### Density, longitudinal speed of sound and Debye temperature of crystals that contain nickel

The table lists density, longitudinal speed of sound and Debye temperature for 16 crystals that contain nickel, all calculated with MACE-MPA-0 in MACE.

```
crystal             density (g/cm³)  longitudinal speed of sound (km/s)  elastic Debye temperature (K)
Ni2Pd2Si3Ge (Pm)               7.31                               5.640                         409.60
CoNiSiGe (Pmn2_1)              7.22                               6.031                         464.41
NiPd (P4mm)                   10.34                               5.099                         363.97
Co2Ni2RuSi10 (R3m)             5.05                               6.763                         417.82
TiNiPt2Si4 (Pm)                8.65                               5.167                         350.28
Co2Ni2SiGe3 (P1)               7.62                               5.619                         420.90
NiAgPt2Si4 (Pm)                9.31                               4.585                         295.50
CoNiRu (I4mm)                 10.07                               6.209                         501.34
TiFe3NiPt (Amm2)              10.00                               5.039                         350.15
InFeNiO4 (R3m)                 5.65                               6.043                         431.10
SrVNiAs2 (I-4m2)               5.77                               4.091                         268.18
TiCdNiCu (P4mm)                7.78                               4.480                         306.54
FeNiRu2 (C2/m)                10.26                               5.941                         464.68
KNi2Sb2P2 (Immm)               4.77                               3.688                         211.35
Ni3Pd (Imm2)                   9.64                               5.512                         409.11
ScNi4Pt (Cmmm)                 9.49                               5.283                         387.29
```

Range of Debye temperature: from 211.35 K for KNi2Sb2P2 up to 501.34 K for CoNiRu. Most crystals with a higher Debye temperature have a higher longitudinal speed of sound too, but the trend is not strict. Compare FeNiRu2 with Co2Ni2RuSi10: FeNiRu2 has the higher Debye temperature (464.68 K against 417.82 K) but the lower longitudinal speed of sound (5.941 km/s against 6.763 km/s). Averaged over the 3 crystals that contain ruthenium, the Debye temperature is 461.28 K. The remaining crystals average 359.11 K.